Crystals of space group R-3m: formation energies

Here you find calculated formation energies for 9 crystals of space group R-3m. The method is PBE, and the program is Quantum ESPRESSO. No calculation is needed for the mean atomic mass. The formula gives it.

| crystal | formation energy (eV/atom) | mean atomic mass (u) |
|---|---|---|
| Si5GeN8 | −0.7393 | 23 |
| CuAsF4 | −1.4416 | 36 |
| CuSbF4 | −1.6589 | 44 |
| Hf2Ti3C5 | −0.8909 | 56 |
| CuBiF4 | −1.7772 | 58 |
| Sn4As3 | −0.0733 | 100 |
| Ta2SiC | −0.3921 | 100 |
| AuPd | −0.0593 | 152 |
| AgAu4 | −0.0239 | 179 |

The formation energy is highest for AgAu4 (−0.0239 eV/atom) and lowest for CuBiF4 (−1.7772 eV/atom). As a rule, a higher mean atomic mass comes with a higher formation energy. There may be exceptions. Take CuBiF4 and Si5GeN8. The mean atomic mass of CuBiF4 is higher (58 u vs. 23 u), but its formation energy is lower (−1.7772 eV/atom vs. −0.7393 eV/atom). This goes against the trend. The mean formation energy is −1.6259 eV/atom for the 3 crystals that contain fluorine. It is −0.3631 eV/atom for the remaining crystals.